The table lists net spin moment per atom, degree of spin polarisation near the Fermi level and density of states near the Fermi level for 10 crystals of three elements. We compute every value with r2SCAN, running the unnamed code. The structures we start from come out of an earlier relaxation with PBE+D3(BJ), not with the method used here.

```
crystal          net moment per atom (μB)  degree of spin polarisation (%)  DOS within 0.2 eV of the Fermi level (states/eV per atom)
LaTbTe6 (Amm2)                       0.75                            12.06                                                      0.234
Cr2MoS6 (C2/m)                       0.35                            17.36                                                      0.471
ZrReS4 (P-6m2)                       0.06                            35.28                                                      0.499
Re2TeSe3 (P3m1)                      0.12                            36.66                                                      0.632
VWSe4 (P-6m2)                        0.16                            44.29                                                      0.094
VSnTe4 (P3m1)                        0.27                            53.97                                                      0.650
TiReS4 (P-6m2)                       0.12                            63.32                                                      0.485
ScVI6 (P-31m)                        0.25                            98.08                                                      0.699
ScVBr6 (P-31m)                       0.25                           100.00                                                      0.671
ScVCl6 (P-31m)                       0.25                           100.00                                                      0.681
```

Of all these crystals, ZrReS4 shows the smallest net spin moment per atom at 0.06 μB, while LaTbTe6 reaches 0.75 μB, the largest net spin moment per atom here. Sorting by net spin moment per atom doesn't sort the crystals by degree of spin polarisation near the Fermi level in any clear way. Averaging the net spin moment per atom over the 3 crystals that contain rhenium gives 0.10 μB. Over the remaining crystals it gives 0.33 μB.